For 9 crystals of two elements, the volume per atom and density were calculated in GPAW with revPBE+D4. The results are tabulated here. Mean atomic mass is taken from the formula, not from the calculations.

| crystal | volume per atom (Å³) | density (g/cm³) | mean atomic mass (u) |
|---|---|---|---|
| Cu3Au (Cu3Au type) | 13.00 | 12.4 | 96.90 |
| PtS2 (CdI2 type) | 16.55 | 8.7 | 86.40 |
| PbTe (CsCl type) | 32.42 | 8.6 | 167.40 |
| ScGa3 (Cu3Au type) | 16.34 | 6.5 | 63.53 |
| YSb (rock salt) | 28.80 | 6.1 | 105.33 |
| TiSe2 (CdI2 type) | 20.64 | 5.5 | 68.60 |
| CsI (CsCl type) | 50.83 | 4.2 | 129.91 |
| SiC (wurtzite) | 10.25 | 3.2 | 20.05 |
| ScF3 (ReO3 type) | 16.54 | 2.6 | 25.49 |

In most cases, the volume per atom is larger where the mean atomic mass is higher. Cu3Au has a higher mean atomic mass than TiSe2 (96.90 u against 68.60 u). Its volume per atom is nevertheless smaller: 13.00 Å³ against 20.64 Å³. The largest volume per atom belongs to CsI, at 50.83 Å³. The smallest volume per atom belongs to SiC, at 10.25 Å³.